## Calculated distance to the site's neighbours and change in volume per atom for point defects in crystals that contain antimony

Distance to the site's neighbours and change in volume per atom were calculated for 10 point defects in crystals that contain antimony with PBE in CP2K 2026.2 and are collected below.

<table>
<tr><th>crystal</th><th>crystal structure</th><th>defect</th><th>mean distance to neighbours (Å)</th><th>change in volume (%)</th></tr>
<tr><td>Ga2SbAs</td><td>P-4m2</td><td>25% Sn</td><td>2.641</td><td>0.22</td></tr>
<tr><td>Al3SbAs2</td><td>I-4m2</td><td>Sn-doped, cell of 30 atoms</td><td>2.644</td><td>0.20</td></tr>
<tr><td>TaNb5Sb6</td><td>Cm</td><td>8.33% Si</td><td>2.653</td><td>-1.77</td></tr>
<tr><td>In4Sb3As</td><td>Amm2</td><td>6.25% Cd</td><td>2.814</td><td>-0.35</td></tr>
<tr><td>In4SbAs3</td><td>Amm2</td><td>8.33% Sn</td><td>2.844</td><td>1.35</td></tr>
<tr><td>Al2SbAs</td><td>R3m</td><td>Pb-doped, cell of 28 atoms</td><td>2.884</td><td>2.79</td></tr>
<tr><td>Li3Sb</td><td>Fm-3m</td><td>8.33% Pb</td><td>2.954</td><td>9.45</td></tr>
<tr><td>InSb</td><td>wurtzite</td><td>25% Pb</td><td>3.043</td><td>4.88</td></tr>
<tr><td>Sb</td><td>C2/m</td><td>6.25% Ge, +0.75% biaxial strain in the (11-20) plane</td><td>3.060</td><td>-1.46</td></tr>
<tr><td>Ca3SbAs</td><td>Pmm2</td><td>5.56% La, −1% biaxial strain in the (001) plane</td><td>3.339</td><td>0.13</td></tr>
</table>

The table gives no clear link between change in volume per atom and distance to the site's neighbours. Range of distance to the site's neighbours: from 2.641 Å for Ga2SbAs with 25% Sn to 3.339 Å for Ca3SbAs with 5.56% La.